Crystals that contain oxygen: minimum direct gap and volume per atom

Listed here are 9 crystals that contain oxygen and their minimum direct gap and volume per atom, each value calculated by VASP with PBEsol.

| crystal | structure | minimum direct gap (eV) | volume per atom (Å³) |
|---|---|---|---|
| Zn2CdSnO4 | Imm2 | 1.068 | 15.91 |
| Sr2TeO5 | C2/c | 2.614 | 14.18 |
| LaYSc2O6 | P-3m1 | 3.240 | 14.04 |
| In4SiSnO10 | Amm2 | 1.508 | 13.24 |
| BaSr2Ti3O9 | Cmmm | 1.993 | 12.10 |
| NaSr2ClO6 | Fm-3m | 1.120 | 11.54 |
| CaHfAl2O6 | Imm2 | 4.145 | 9.88 |
| SiO2 | P4_2/mnm | 5.318 | 7.87 |
| ScH3O3 | P6_3/m | 4.334 | 7.54 |

Minimum direct gap tends to be smaller where volume per atom is larger. Sr2TeO5 and NaSr2ClO6 go against this: Sr2TeO5 has the larger volume per atom (14.18 Å³ against 11.54 Å³) but the larger minimum direct gap (2.614 eV against 1.120 eV). Zn2CdSnO4 has the largest volume per atom at 15.91 Å³. ScH3O3 has the smallest volume per atom at 7.54 Å³.